This table covers 17 sheets that contain tellurium. Their effective hole mass, minimum direct gap and effective electron mass come from PBEsol calculations run in VASP.

```
crystal        hole mass (mₑ)  minimum direct gap (eV)  electron mass (mₑ)
Ge5SnTe3Se3              0.15                     0.72                0.11
Ga4TeSe2S                0.20                     1.40                0.20
AlGaTl2Te2Se2            0.23                     0.76                0.16
AlGaIn2Te2Se2            0.23                     1.18                0.18
Sc5BiTe7Se2              0.29                     0.48                0.47
Sb2Te2S                  0.32                     0.85                0.12
AlGaAu2Te2Se2            0.32                     0.59                0.32
BiSb5Te7Se2              0.33                     0.84                0.11
ScTeI                    0.37                     1.69                0.70
W3MoTe8                  0.48                     1.19                0.44
W2MoTe6                  0.50                     1.18                0.43
YTeI                     0.50                     2.30                0.62
W3MoTe2Se6               0.52                     1.40                0.57
Mo2TeSe2S                0.68                     1.42                1.05
PtTeSe                   0.88                     1.22                0.91
HfTe2I2                  1.30                     1.09                0.59
YTe2I2                   2.59                     1.16                1.58
```

- Crystals with a larger effective hole mass mostly have a larger effective electron mass as well.
- The tendency fails for BiSb5Te7Se2 and Ga4TeSe2S. Although BiSb5Te7Se2 has the larger effective hole mass, 0.33 mₑ against 0.20 mₑ, its effective electron mass of 0.11 mₑ is smaller than the 0.20 mₑ of Ga4TeSe2S.
- W3MoTe2Se6 is a further exception. Its effective hole mass is larger than that of ScTeI (0.52 mₑ against 0.37 mₑ), yet its effective electron mass is smaller than that of ScTeI (0.57 mₑ against 0.70 mₑ).